**Crystals of three elements: static permittivity and volume per atom**

Below are the static permittivity and volume per atom of 6 crystals of three elements, all calculated in the unnamed plane-wave code at the PBEsol level.

\begin{tabular}{lrr}
\hline
crystal & static relative permittivity & volume per atom (Å³) \\
\hline
Cs2PtCl4 (P4/mmm) & 5 & 35.79 \\
K2Na3Br5 (I4/mmm) & 8 & 29.99 \\
NaPN2 (I-42d) & 10 & 10.81 \\
Li8SO3 (Pm-3m) & 10 & 9.72 \\
Si2GeN4 (R3m) & 13 & 8.82 \\
BaZnF4 (Cmc2\_1) & 13 & 14.75 \\
\hline
\end{tabular}

The volume per atom mostly falls as the static permittivity rises: a higher static permittivity tends to come with a smaller volume per atom. Compare BaZnF4 and Li8SO3: the static permittivity is 13 against 10, so higher for BaZnF4, but the volume per atom of BaZnF4, 14.75 Å³, is larger than the 9.72 Å³ of Li8SO3. The largest volume per atom belongs to Cs2PtCl4 (35.79 Å³), the smallest to Si2GeN4 (8.82 Å³).